Calculations with SCAN, performed in VASP, provide the band gaps of 10 crystals of space group Cm that contain boron, which are shown in the table. All structures had first been relaxed using PBEsol, and these calculations start from the relaxed geometries. The mean atomic mass is not a result of the calculations. It follows directly from the chemical formula.

```
crystal	band gap (eV)	mean atomic mass (u)
AlBN2	4.797	16
Al2BAsN4	0.930	24
InB2PN2	0.929	33
ScIn3B2N6	0.707	41
InB2AsN2	0.661	40
GaB2SbN2	0.217	40
Fe2CoNiB2	0.000	42
InB4Sb5	0.000	77
In4B2Sb2AsP3	0.000	74
InB2SbN2	0.000	48
```

In the series InB2PN2 0.929 eV, InB2AsN2 0.661 eV, InB2SbN2 0.000 eV, only one element changes, moving down a group of the periodic table, and the band gap falls at each step. The band gap and the mean atomic mass tend to move in opposite directions: most crystals with a larger band gap have a lower mean atomic mass. A case that does not fit is that of ScIn3B2N6 and GaB2SbN2. The band gap is 0.707 eV for ScIn3B2N6 and 0.217 eV for GaB2SbN2, and the mean atomic mass is 41 u and 40 u, so the crystal with the larger band gap here has the higher mean atomic mass.